The table below lists the mean nearest-neighbour distance, maximum zone-centre phonon frequency without LO shift and minimum optical phonon frequency of 11 crystals of space group Pm, all calculated with PET-OMAD-S in UPET.

\begin{tabular}{lrrr}
\hline
crystal & mean nearest-neighbour distance (Å) & max. phonon at Γ, no LO shift (cm⁻¹) & min. optical phonon at Γ (cm⁻¹) \\
\hline
Zr3Si5Ge4C4 & 2.104 & 908.57 & 46.2 \\
Si5GeP8 & 2.241 & 543.68 & -161.5 \\
SiGe5P8 & 2.314 & 503.78 & -152.5 \\
SbP3 & 2.350 & 384.56 & 96.6 \\
SiGeSn4P8 & 2.386 & 527.80 & -143.1 \\
Al4SbAs2P & 2.445 & 410.77 & 53.7 \\
Al3SbAs3P & 2.458 & 391.54 & 56.2 \\
Ti3TaSi4 & 2.473 & 459.67 & 137.5 \\
TaNbAs2 & 2.509 & 289.42 & 21.5 \\
Hf3VAlSi3 & 2.538 & 440.73 & 99.3 \\
Ti3PtGe4 & 2.573 & 308.52 & 74.0 \\
\hline
\end{tabular}

Between Zr3Si5Ge4C4, at 2.104 Å, and Ti3PtGe4, at 2.573 Å, lie the mean nearest-neighbour distances of all the other crystals. Crystals with a larger mean nearest-neighbour distance mostly have a lower maximum zone-centre phonon frequency without LO shift. The trend does not hold for Ti3TaSi4 and SbP3. The mean nearest-neighbour distance of Ti3TaSi4 (2.473 Å) exceeds that of SbP3 (2.350 Å), while the maximum zone-centre phonon frequency without LO shift of Ti3TaSi4 (459.67 cm⁻¹) is higher than the 384.56 cm⁻¹ of SbP3. In this table, a negative phonon frequency stands for an imaginary one. An imaginary frequency tells us that the structure is not stable in this form.